Elastic constant C12 and mean nearest-neighbour distance of crystals of space group Pm-3m

All values below are calculated results, not measurements: elastic constant C12 and mean nearest-neighbour distance of 11 crystals of space group Pm-3m, obtained with PBE using VASP.

| crystal | C12 (GPa) | mean nearest-neighbour distance (Å) |
|---|---|---|
| ZnNi3C | 117 | 2.04 |
| Ti4CN3 | 111 | 2.13 |
| NbMo3N4 | 193 | 2.18 |
| HfTa3C4 | 112 | 2.26 |
| Hf3InN4 | 118 | 2.30 |
| Sc3CdC | 72 | 2.47 |
| GaCd3N | 54 | 2.52 |
| Ba3CaH8 | 18 | 2.55 |
| Ca3SnS | 9 | 2.88 |
| Y4PTe3 | 18 | 3.03 |
| In | 9 | 3.09 |

Mean nearest-neighbour distance and elastic constant C12 run against each other here: a larger mean nearest-neighbour distance mostly comes with a lower elastic constant C12. Hf3InN4 goes against this: its mean nearest-neighbour distance is larger than that of Ti4CN3 (2.30 Å against 2.13 Å), yet its elastic constant C12 is higher (118 GPa against 111 GPa). Of all entries, In has the largest mean nearest-neighbour distance, at 3.09 Å. ZnNi3C has the smallest, at 2.04 Å.